The mean nearest-neighbour distance and surface energy of 14 films that contain carbon were calculated with PET-MAD-S 1.6 in UPET and are listed below.

```
crystal	crystal structure	film	mean nearest-neighbour distance (Å)	surface energy (J/m²)
Ge4SnC(11-20)	P3m1	7.8 Å	2.2618	0.5
Si2Ge3C(100)	Imm2	9.1 Å	2.0554	1.2
SiC(010)	Cm	7.0 Å	1.7031	1.3
TiNb2CN2(010)	Imm2	8.7 Å	2.1033	1.3
NbC(001)	rock salt	8.9 Å	2.1452	1.4
Nb2CS(11-20)	P6_3/mmc	4.9 Å	2.2292	2.0
Ti5C2N3(100)	C2/m	13.4 Å	2.0522	2.1
Ti4CN(100)	I-4m2	4.2 Å	2.0520	2.2
Ru2SiC(100)	P2_1	8.8 Å	2.0654	2.2
LuNi2B2C(100)	I4/mmm	5.1 Å	1.8156	2.4
Ti2CN(10-10)	P-3m1	7.8 Å	2.0785	2.7
TaNbCN(010)	Cm	9.0 Å	2.1463	3.3
Zr2CN(11-20)	R-3m	4.9 Å	2.2553	3.4
HfTa2C3(10-10)	P-3m1	8.3 Å	2.0848	4.0
```

The mean nearest-neighbour distance is largest for Ge4SnC(11-20) (2.2618 Å) and smallest for SiC(010) (1.7031 Å). In this table, mean nearest-neighbour distance and surface energy show no clear relation. The mean nearest-neighbour distance of TiNb2CN2(010), 2.1033 Å, is close to that of HfTa2C3(10-10), 2.0848 Å. Their surface energies, 1.3 J/m² and 4.0 J/m², are not.